## A table of maximum atomic spin moment and density of states near the Fermi level for point defects in crystals that contain niobium

We calculated the maximum atomic spin moment and density of states near the Fermi level of 10 point defects in crystals that contain niobium with PBE, using SIESTA 5.4.2, and collected the results in the table below. The structures come from an earlier relaxation with PBEsol.

```
crystal	crystal structure	defect	max. spin moment of an atom (μB)	DOS within 0.4 eV of the Fermi level (states/eV per atom)
TaNbAl6	C2/m	Fe-doped, cell of 24 atoms	2.854	0.315
NbFeCo3Cu3	P-4m2	8.33% Zn	2.811	0.792
NbCo3	Cu3Au type	Nb vacancy, cell of 31 atoms	1.055	1.025
TaNbCo4	F-43m	Ta vacancy, cell of 23 atoms	0.017	1.392
NbFeB	P-62m	Fe vacancy, cell of 26 atoms	1.267	0.534
NbV2WO8	Cmm2	Nb-on-V antisite (site 2 of 2), cell of 24 atoms	1.695	0.382
NbFeO4	Cmmm	N-doped, +2% biaxial strain in the (001) plane, cell of 24 atoms	3.966	0.268
Nb2Cr2CN	P4mm	Fe-doped, cell of 24 atoms	1.353	0.495
TaNb3Co8	R3m	12.5% Fe	1.366	1.438
NbCo2	cubic Laves	Nb vacancy, cell of 23 atoms	0.011	1.425
```

Crystals with a larger maximum atomic spin moment tend to have a lower density of states near the Fermi level. TaNb3Co8 with 12.5% Fe and the Nb vacancy in NbCo3 go against this. TaNb3Co8 with 12.5% Fe has the larger maximum atomic spin moment (1.366 μB against 1.055 μB), yet its density of states near the Fermi level is higher (1.438 states/eV per atom against 1.025 states/eV per atom).

NbFeCo3Cu3 with 8.33% Zn and Fe-doped Nb2Cr2CN break the pattern too. With 2.811 μB, NbFeCo3Cu3 with 8.33% Zn has the larger maximum atomic spin moment of the two, while Fe-doped Nb2Cr2CN has 1.353 μB. Even so, NbFeCo3Cu3 with 8.33% Zn has the higher density of states near the Fermi level: 0.792 states/eV per atom, compared with 0.495 states/eV per atom for Fe-doped Nb2Cr2CN. The largest maximum atomic spin moment belongs to N-doped NbFeO4 (3.966 μB), the smallest maximum atomic spin moment to the Nb vacancy in NbCo2 (0.011 μB).